### Calculated distance to the site's neighbours and change in volume per atom for point defects in crystals that contain selenium

The values of distance to the site's neighbours and change in volume per atom shown here for 17 point defects in crystals that contain selenium were obtained from calculations with PET-OMat-S, run in UPET.

| crystal | crystal structure | defect | mean distance to neighbours (Å) | change in volume (%) |
|---|---|---|---|---|
| MgCdSeS | Pmm2 | N-doped, cell of 32 atoms | 2.11 | −2.74 |
| Cu2ZnSnSe4 | I-4 | Si-doped, cell of 32 atoms | 2.36 | 3.14 |
| Mg3ZnCd2Se6 | Cm | 8.33% P | 2.47 | −0.34 |
| ZrCrAgSe4 | P2/m | Co-doped, cell of 28 atoms | 2.49 | −0.59 |
| Al2CdSe4 | spinel | 3.12% As | 2.52 | 0.19 |
| CdSe | wurtzite | 5.56% Ti | 2.54 | −0.43 |
| GaInCu2Se4 | I-4 | Ag-doped, cell of 32 atoms | 2.62 | 1.68 |
| Zn4Te3Se | R3m | Bi-doped, cell of 32 atoms | 2.67 | 0.70 |
| MgSe | zinc blende | Ag-doped, cell of 54 atoms | 2.67 | 0.31 |
| Cd2HgTe2Se | P3m1 | 25% As | 2.68 | −3.80 |
| Zr2Hf2Si4Se3S | I4mm | Ga-doped, cell of 48 atoms | 2.70 | 0.19 |
| Cd6SeS5 | Cm | Te-doped, cell of 24 atoms | 2.80 | 2.84 |
| MgCd2SeS2 | Cm | Br-doped, −2.4% biaxial strain in the (11-20) plane, cell of 24 atoms | 2.81 | 2.03 |
| Mg2CdSnSe4 | P4/mmm | 25% Cl | 2.91 | 2.90 |
| Pb3TeSe2 | P-3m1 | 8.33% Ga, −1.5% biaxial strain in the (0001) plane | 3.02 | −1.19 |
| Sn4PbTe4Se | I4/mmm | 25% Sb | 3.13 | −1.45 |
| In2TeSe | R-3m | Cl-doped, cell of 28 atoms | 3.16 | 1.51 |

In this table, distance to the site's neighbours and change in volume per atom show no clear relation to each other. The largest change in volume per atom in the table belongs to Si-doped Cu2ZnSnSe4 (3.14 %), the smallest to Cd2HgTe2Se with 25% As (−3.80 %). Bi-doped Zn4Te3Se and Cd2HgTe2Se with 25% As have nearly the same distance to the site's neighbours (2.67 Å and 2.68 Å), yet their changes in volume per atom differ clearly: 0.70 % and −3.80 %.